# Change in volume per atom and distance to the site's neighbours for a set of point defects in crystals that contain platinum

This entry records calculated change in volume per atom and distance to the site's neighbours for 9 point defects in crystals that contain platinum. All values were obtained with PET-MAD-S 1.6 as implemented in UPET.

| crystal | crystal structure | defect | change in volume (%) | mean distance to neighbours (Å) |
|---|---|---|---|---|
| NiPt3Si4 | P2_1/m | 6.25% Cu | -0.585 | 2.59 |
| Cu3Pt | Cu3Au type | Au-doped, cell of 32 atoms | 0.436 | 2.63 |
| Pt8Si5Ge3 | Cm | 6.67% As | 0.542 | 2.69 |
| BaPtP | P2_13 | 12.5% Te | 3.249 | 2.72 |
| PtIr3 | Pmmn | 12.5% Au | 0.325 | 2.77 |
| PtIr6 | R-3m | 16.7% In | 4.657 | 2.81 |
| TlPt5Si | P4/mmm | In-doped, +2.25% biaxial strain in the (001) plane, cell of 28 atoms | -0.492 | 2.88 |
| Li2Ga4PtRh | R-3m | Sn-doped, +2% biaxial strain in the (0001) plane, cell of 32 atoms | 0.676 | 2.91 |
| AuPtSn4 | R-3m | Ga-doped, cell of 24 atoms | -1.483 | 3.04 |

Of the crystals in the table, PtIr6 with 16.7% In has the largest change in volume per atom (4.657 %) and Ga-doped AuPtSn4 the smallest (-1.483 %). Within this set, the change in volume per atom shows no evident dependence on the distance to the site's neighbours.